### Crystals that contain sulfur: volume per atom, shear modulus and formation energy

The volume per atom, shear modulus and formation energy in this table were calculated for 9 crystals that contain sulfur with PBE+D3(BJ). The calculations were run in the unnamed plane-wave code. The mean atomic mass is included for comparison. It follows from the formula and was not calculated.

```
crystal,mean atomic mass (u),volume per atom (Å³),shear modulus (GPa),formation energy (eV/atom)
ZrHf2Te2S4 (C2/m),92.40,24.98,22,-1.3828
Ti2CS2 (I4/mmm),34.37,16.60,44,-0.7964
Sb4S3O3 (C2),63.12,21.60,9,-0.7367
ReMoS4 (Pmmn),68.40,17.04,42,-0.7240
PtSnS4 (P-3m1),73.67,20.13,29,-0.4954
GaS (NiAs type),50.89,17.85,45,-0.4909
In6TeSe2S3 (Cm),89.22,28.81,14,-0.4884
GeSn3S8 (I-42m),57.10,24.61,15,-0.4210
Bi4Se5S (Pm),126.28,27.81,23,-0.4079
```

Crystals with a larger volume per atom mostly have a lower shear modulus. For Bi4Se5S (volume per atom 27.81 Å³, shear modulus 23 GPa) and Sb4S3O3 (volume per atom 21.60 Å³, shear modulus 9 GPa), the tendency fails: the larger volume per atom belongs to Bi4Se5S, yet its shear modulus is higher.